# Calculated minimum direct gaps for crystals of space group R-3m

Calculated data: minimum direct gaps of 10 crystals of space group R-3m. Method: LDA. Program: FLEUR. The crystal structures come from an earlier relaxation with PBEsol. The mean atomic mass is given for reference. It follows directly from the formula.

```json
[
  {"crystal": "Pb2TeSe", "minimum direct gap (eV)": 0.39, "mean atomic mass (u)": 155.24},
  {"crystal": "Sr2AsBr", "minimum direct gap (eV)": 1.17, "mean atomic mass (u)": 82.52},
  {"crystal": "MgCdSe2", "minimum direct gap (eV)": 0.64, "mean atomic mass (u)": 73.66},
  {"crystal": "YIn3N4", "minimum direct gap (eV)": 0.85, "mean atomic mass (u)": 61.17},
  {"crystal": "ZrSn3S8", "minimum direct gap (eV)": 0.55, "mean atomic mass (u)": 58.65},
  {"crystal": "YScIn2N4", "minimum direct gap (eV)": 1.25, "mean atomic mass (u)": 52.44},
  {"crystal": "LiInCl4", "minimum direct gap (eV)": 2.30, "mean atomic mass (u)": 43.93},
  {"crystal": "SrZn3O4", "minimum direct gap (eV)": 1.52, "mean atomic mass (u)": 43.47},
  {"crystal": "Sc4InN5", "minimum direct gap (eV)": 1.30, "mean atomic mass (u)": 36.47},
  {"crystal": "LiAlO2", "minimum direct gap (eV)": 6.49, "mean atomic mass (u)": 16.48}
]
```

Minimum direct gap ranges from 0.39 eV for Pb2TeSe to 6.49 eV for LiAlO2. The mean atomic mass mostly runs against the minimum direct gap. A larger minimum direct gap tends to mean a lower mean atomic mass. An example that breaks the trend is Sr2AsBr, whose minimum direct gap of 1.17 eV is larger than the 0.55 eV of ZrSn3S8, but whose mean atomic mass of 82.52 u is higher than the 58.65 u of ZrSn3S8. LiInCl4 against Sc4InN5 is likewise an exception. Minimum direct gap: 2.30 eV for LiInCl4, 1.30 eV for Sc4InN5. Mean atomic mass: 43.93 u for LiInCl4, 36.47 u for Sc4InN5. So LiInCl4 has the larger minimum direct gap but the higher mean atomic mass.